# Electron affinity, band gap and ionisation energy of films that contain oxygen

The table below gives electron affinity, band gap and ionisation energy for 15 films that contain oxygen, calculated with LDA using GPAW 26.7.0. The structures used here are not relaxed with the same method. They were relaxed earlier with HSE06.

| crystal | crystal structure | film | electron affinity (eV) | band gap (eV) | ionisation energy (eV) |
|---|---|---|---|---|---|
| SnO2(101) | rutile | 5.3 Å | 6.613 | 0.7 | 7.361 |
| TiO2(101) | I4_1/amd | 14.0 Å | 5.350 | 2.4 | 7.732 |
| BiVO4(100) | I4_1/amd | 11.0 Å | 5.224 | 2.5 | 7.724 |
| ZnMoO4(001) | P2/c | 9.7 Å | 5.200 | 2.9 | 8.088 |
| AlWO4(110) | C2/m | 14.5 Å | 4.974 | 0.7 | 5.696 |
| NbGaO4(001) | P2/c | 12.4 Å | 4.505 | 2.7 | 7.156 |
| Bi2SO2(001) | Pnnm | 9.5 Å | 4.409 | 0.3 | 4.732 |
| TeO2(100) | P2_12_12_1 | 10.7 Å | 4.193 | 2.7 | 6.925 |
| SrGeTeO6(11-20) | P312 | 5.1 Å | 4.070 | 2.1 | 6.202 |
| GaSiO3(10-11) | P-31m | 10.1 Å | 4.069 | 3.1 | 7.181 |
| MgVO3(110) | Cmcm | 18.6 Å | 3.828 | 0.3 | 4.098 |
| Sr2SnO4(110) | Cmce | 13.0 Å | 3.200 | 2.4 | 5.571 |
| Ba3ZnN2O(110) | P4/mmm | 14.4 Å | 2.471 | 0.2 | 2.704 |
| Li2O(311) | antifluorite | 13.8 Å | 1.716 | 2.8 | 4.547 |
| CaAl2O4(010) | P2_1/m | 9.4 Å | 1.670 | 4.0 | 5.702 |

Across the table, a higher ionisation energy tends to go with a larger electron affinity. Compare GaSiO3(10-11) with AlWO4(110). Although GaSiO3(10-11) has the higher ionisation energy (7.181 eV, against 5.696 eV), its electron affinity of 4.069 eV is smaller than the 4.974 eV of AlWO4(110). A further exception is CaAl2O4(010). Its ionisation energy is higher than that of MgVO3(110) (5.702 eV against 4.098 eV), but its electron affinity is smaller (1.670 eV against 3.828 eV). The electron affinity ranges from 1.670 eV for CaAl2O4(010) to 6.613 eV for SnO2(101). With ionisation energies of 5.696 eV and 5.702 eV, AlWO4(110) and CaAl2O4(010) are nearly alike in this respect. Their electron affinities, however, are 4.974 eV and 1.670 eV.